The following table gives calculated volume per atom, maximum zone-centre phonon frequency without LO shift, formation energy and minimum optical phonon frequency for 13 crystals of space group P4/mmm. The calculations used SevenNet-l3i5 and were carried out with SevenNet.

| crystal | volume per atom (Å³) | max. phonon at Γ, no LO shift (cm⁻¹) | formation energy (eV/atom) | min. optical phonon at Γ (cm⁻¹) |
|---|---|---|---|---|
| CsPbIF2 | 33.04 | 102.15 | -1.97 | -110.85 |
| In2Pd | 22.24 | 162.87 | -0.36 | 54.05 |
| NbCo2Ru | 13.23 | 229.44 | -0.15 | 66.75 |
| MnCrS2 | 16.15 | 248.10 | -0.48 | 64.98 |
| FeNiIr2 | 12.70 | 344.83 | -0.01 | 84.50 |
| HfVN2 | 10.54 | 406.04 | -1.37 | 108.37 |
| ScGaN2 | 10.85 | 512.84 | -0.96 | -65.87 |
| Ti2SnPbO6 | 12.46 | 678.68 | -2.23 | -198.75 |
| Zr2HfPb3O9 | 14.73 | 718.41 | -2.43 | -130.18 |
| KScNb2O6 | 13.22 | 744.54 | -2.38 | -249.46 |
| Ca2RuSnO6 | 12.83 | 782.68 | -1.83 | -149.40 |
| SrCaHf2O6 | 14.01 | 827.47 | -3.31 | -179.47 |
| KScRu2O6 | 11.87 | 834.26 | -1.45 | -258.21 |

The formation energy ranges from -3.31 eV/atom for SrCaHf2O6 to -0.01 eV/atom for FeNiIr2. A higher minimum optical phonon frequency goes, for most of the crystals, with a higher formation energy. Zr2HfPb3O9 and KScRu2O6 run against the tendency: with a minimum optical phonon frequency of -130.18 cm⁻¹ against -258.21 cm⁻¹, Zr2HfPb3O9 has the higher minimum optical phonon frequency, whereas its formation energy, -2.43 eV/atom against -1.45 eV/atom, is lower. A negative value in the phonon frequency column represents an imaginary frequency. Its presence shows that the structure is not stable in this form.